### Magnesium-doped crystals that contain selenium: gap between filled and empty levels and change in volume per atom

We calculated the gap between filled and empty levels and change in volume per atom of 8 magnesium-doped crystals that contain selenium. The method was r2SCAN, and the program was the unnamed code.

| crystal | crystal structure | defect | gap between filled and empty levels (eV) | change in volume (%) |
|---|---|---|---|---|
| Cu2ZnSnSe4 | I-42m | Mg-doped, cell of 32 atoms | 0.0 | 2.36 |
| Zn2SeS | R3m | Mg-doped, cell of 28 atoms | 2.2 | 1.08 |
| CdAg2GeTe2Se2 | C2 | Mg-doped, cell of 32 atoms | 0.0 | 0.95 |
| Zn2CdSe3 | P6_3mc | Mg-doped, cell of 36 atoms | 1.4 | 0.83 |
| CdAg2SnSeS3 | Cm | Mg-doped, cell of 32 atoms | 0.0 | 0.56 |
| Cd2TeSe | P3m1 | Mg-doped, cell of 32 atoms | 0.7 | −0.36 |
| Zn2Cd2SeS3 | R3m | Mg-doped, cell of 48 atoms | 1.1 | −0.50 |
| PbSe | rock salt | Mg-doped, cell of 32 atoms | 0.7 | −1.68 |

The data give no sign of a systematic connection between change in volume per atom and gap between filled and empty levels. Averaged over the 4 crystals that contain zinc, the gap between filled and empty levels is 1.2 eV. Averaged over the rest, it is 0.3 eV.